For each of 14 films with (110) faces, the file records the ionisation energy, minimum direct gap and electron affinity as calculated with PBEsol using Quantum ESPRESSO 7.5.

\begin{tabular}{lrrrrr}
\hline
crystal & crystal structure & film & ionisation energy (eV) & minimum direct gap (eV) & electron affinity (eV) \\
\hline
TiS2(110) & I-42d & 5.7 Å & 6.433 & 1.2 & 5.4 \\
RbBr(110) & rock salt & 9.7 Å & 5.520 & 3.8 & 1.7 \\
SnSe(110) & rock salt & 8.4 Å & 4.557 & 0.7 & 3.9 \\
HgS(110) & zinc blende & 12.5 Å & 5.506 & 0.4 & 5.1 \\
LiZnN(110) & half-Heusler & 8.6 Å & 3.863 & 0.6 & 3.2 \\
Mg4ZnO5(110) & C2/m & 11.3 Å & 5.111 & 1.9 & 3.2 \\
InAs(110) & zinc blende & 17.2 Å & 4.834 & 0.4 & 4.4 \\
Si(110) & Ia-3 & 9.3 Å, H-capped & 4.468 & 0.4 & 4.1 \\
In3As2P(110) & – & 13 Å, P at the surface & 4.976 & 0.5 & 4.4 \\
CaTe(110) & – & 9 Å, Ca at the surface & 4.433 & 1.7 & 2.9 \\
Ta2O5(110) & Cmmm & 3.7 Å & 6.801 & 2.9 & 3.9 \\
LiCl(110) & rock salt & 7.2 Å & 6.784 & 5.2 & 1.6 \\
LiF(110) & rock salt & 9.9 Å & 7.185 & 6.2 & 1.0 \\
KF(110) & rock salt & 7.5 Å & 5.648 & 4.7 & 0.9 \\
\hline
\end{tabular}

At 5.4 eV, the electron affinity of TiS2(110) is the largest in the table, whereas that of KF(110), at 0.9 eV, is the smallest. Crystals with a larger electron affinity generally have a smaller minimum direct gap, although the pattern is not without exceptions. The trend does not hold for TiS2(110) and Si(110). Although TiS2(110) has the larger electron affinity of the two (5.4 eV versus 4.1 eV), its minimum direct gap of 1.2 eV is larger than that of Si(110) (0.4 eV). The mean electron affinity is 1.9 eV for the 3 crystals that contain lithium and 3.6 eV for those that do not.